Each of the 7 crystals that contain yttrium below appears with its entropy at 298 K, density and Grüneisen parameter, computed with PBEsol in VASP 6.6.1.

| crystal | structure | entropy at 298 K (J/(K·mol of atoms)) | density (g/cm³) | Grüneisen parameter at 300 K |
|---|---|---|---|---|
| LuYNi2Sb2 | P-4m2 | 34.8 | 8.585 | 1.661 |
| La3YS4 | Pm-3m | 32.6 | 5.598 | 1.741 |
| YScSb2 | P4/mmm | 37.5 | 5.864 | 1.495 |
| YScSi2O7 | C2 | 15.9 | 3.759 | 0.354 |
| LaYSe2 | P4/mmm | 39.2 | 6.331 | 1.875 |
| YPtSb | half-Heusler | 38.5 | 9.686 | 1.833 |
| Y2ScGaN4 | R-3m | 20.2 | 5.899 | 2.189 |

For density, the extremes are YPtSb with 9.686 g/cm³ and YScSi2O7 with 3.759 g/cm³. In general, a higher density goes with a higher entropy at 298 K in this table, though not in every case. One case against the tendency: LuYNi2Sb2, with a higher density than YScSb2 (8.585 g/cm³ against 5.864 g/cm³), has an entropy at 298 K of 34.8 J/(K·mol of atoms), which is lower than the 37.5 J/(K·mol of atoms) of YScSb2. Split by whether they contain antimony, the crystals give mean values of density of 8.045 g/cm³ for the 3 that do and 5.397 g/cm³ for those that do not. With almost equal density, 5.864 g/cm³ for YScSb2 and 5.899 g/cm³ for Y2ScGaN4, the two differ clearly in entropy at 298 K: 37.5 J/(K·mol of atoms) against 20.2 J/(K·mol of atoms).